### Crystals that contain ruthenium: volume per atom and density of states near the Fermi level

The table lists the volume per atom and density of states near the Fermi level of 11 crystals that contain ruthenium, as calculated with revPBE in GPAW. Slightly too low densities are to be expected with revPBE, since it usually gives volumes slightly larger than measured.

| crystal | structure | volume per atom (Å³) | DOS within 0.2 eV of the Fermi level (states/eV per atom) |
|---|---|---|---|
| AlRu | CsCl type | 13.8 | 0.84 |
| AlRu | WC type | 14.3 | 0.56 |
| IrRu | P4/mmm | 14.2 | 0.96 |
| RuSi2 | fluorite | 15.5 | 0.79 |
| AlRu2Mo | Heusler | 14.5 | 0.99 |
| BaRuO3 | cubic perovskite | 13.5 | 0.47 |
| HfPtRuSi2 | I-4m2 | 15.9 | 0.38 |
| HfPdRuSi2 | I-4m2 | 15.8 | 0.43 |
| HfNiRuSi2 | I-4m2 | 14.8 | 0.48 |
| NiRu | P4/mmm | 12.6 | 1.46 |
| CuRu | P4/mmm | 13.4 | 1.46 |

Where the density of states near the Fermi level is higher, the volume per atom is usually smaller. An exception is AlRu2Mo: its density of states near the Fermi level is higher than that of BaRuO3 (0.99 states/eV per atom against 0.47 states/eV per atom), yet its volume per atom is larger (14.5 Å³ against 13.5 Å³).

HfPtRuSi2 has the largest volume per atom of the table, 15.9 Å³, and NiRu the smallest, 12.6 Å³. In the series HfNiRuSi2 14.8 Å³, HfPdRuSi2 15.8 Å³, HfPtRuSi2 15.9 Å³, one element moves down its group at each step, and the volume per atom rises each time.